# Computed formation energy and mean nearest-neighbour distance for a set of crystals that contain mercury

Using VASP at the revPBE+D3(BJ) level, we calculated the formation energy and mean nearest-neighbour distance of 6 crystals that contain mercury. The results are tabulated below. Unlike the other columns, the mean atomic mass requires no calculation, as it is fixed by the formula.

| crystal | structure | formation energy (eV/atom) | mean atomic mass (u) | mean nearest-neighbour distance (Å) |
|---|---|---|---|---|
| MgAgHgSn | F-43m | -0.046 | 112.9 | 2.9995 |
| HgO | rock salt | -0.160 | 108.3 | 2.4479 |
| HgO | P3_121 | -0.274 | 108.3 | 2.0775 |
| HgO | P3_221 | -0.274 | 108.3 | 2.0775 |
| HgO | Pnma | -0.275 | 108.3 | 2.0712 |
| ZnHgTeS | R3m | -0.308 | 106.4 | 2.4516 |

Of the crystals listed, MgAgHgSn has the highest formation energy (-0.046 eV/atom) and ZnHgTeS the lowest (-0.308 eV/atom). There is a broad tendency for a higher mean atomic mass to go with a higher formation energy.